## Crystals that contain phosphorus: basal-plane lattice thermal conductivity at 300 K and formation energy

The table lists the basal-plane lattice thermal conductivity at 300 K and formation energy of 6 crystals that contain phosphorus. All values were calculated with PBEsol in the unnamed code.

```
crystal,structure,basal-plane lattice thermal conductivity at 300 K (W/(m K)),formation energy (eV/atom)
Ga3In2As2P3,R3m,19,-0.26
Ga6SbAs3P2,P3m1,21,-0.27
Ga7As6P,R3m,30,-0.32
AlGa3As2P2,R3m,35,-0.38
AlGaIn2P4,P-4m2,39,-0.33
Al2Ga3P5,R3m,51,-0.48
```

As a rule, a higher basal-plane lattice thermal conductivity at 300 K goes with a lower formation energy in this table. An exception is AlGaIn2P4. Its basal-plane lattice thermal conductivity at 300 K of 39 W/(m K) is higher than the 35 W/(m K) of AlGa3As2P2. Its formation energy of −0.33 eV/atom is higher than the −0.38 eV/atom of AlGa3As2P2. The mean formation energy is −0.40 eV/atom for the 3 crystals that contain aluminium. It is −0.28 eV/atom for the others. No crystal in the table has a formation energy above that of Ga3In2As2P3, which is −0.26 eV/atom. No crystal has one below that of Al2Ga3P5, which is −0.48 eV/atom.